Results for crystals that contain nitrogen: density and volume per atom

The table lists density and volume per atom for 16 crystals that contain nitrogen, calculated with PBE in the unnamed code.

| crystal | density (g/cm³) | volume per atom (Å³) |
|---|---|---|
| RuWN2 (P3m1) | 12.70 | 10.23 |
| Nb3Mo2N5 (R-3m) | 8.50 | 10.56 |
| NbN (NiAs type) | 8.27 | 10.73 |
| Ta2NbN3 (R32) | 12.58 | 10.93 |
| Ta2CN (Pmm2) | 14.34 | 11.23 |
| VWN2 (P3m1) | 9.56 | 11.41 |
| Sc3InN4 (Pm-3m) | 5.33 | 11.90 |
| Zr4CN3 (Cmmm) | 7.03 | 12.37 |
| ZrHf2C2N (Imm2) | 10.80 | 12.46 |
| Mn3SnN (R-3m) | 7.84 | 12.60 |
| YGaIn2N4 (I4/mmm) | 7.20 | 12.81 |
| AlGa2AsN2 (P3m1) | 5.01 | 14.87 |
| Al2Ga2AsPN2 (P2) | 4.24 | 16.03 |
| AlGaAsN (P3m1) | 4.52 | 17.07 |
| In8PN7 (Cm) | 6.33 | 17.17 |
| Sr2H3Se6N (P-62m) | 4.11 | 22.43 |

As a rule, though not without exceptions, the volume per atom is smaller for crystals whose density is higher. The tendency does not hold for Ta2CN and Nb3Mo2N5. Although the density of Ta2CN is higher (14.34 g/cm³ compared with 8.50 g/cm³), its volume per atom of 11.23 Å³ is larger than the 10.56 Å³ of Nb3Mo2N5. The atoms in Ta2CN are heavier on average than those in Nb3Mo2N5, with a mean atomic mass of 97.0 u against 54.1 u. Since density is this mass divided by the volume per atom, the heavier atoms make Ta2CN the denser of the two despite its larger volume per atom. Among the 3 crystals that contain niobium, the volume per atom averages 10.74 Å³. For the remaining crystals, the average is 14.04 Å³. Of all the entries, Sr2H3Se6N reaches the largest volume per atom and RuWN2 the smallest, with 22.43 Å³ and 10.23 Å³ respectively. PBE usually gives volumes slightly larger than measured ones, and so densities that are slightly too low.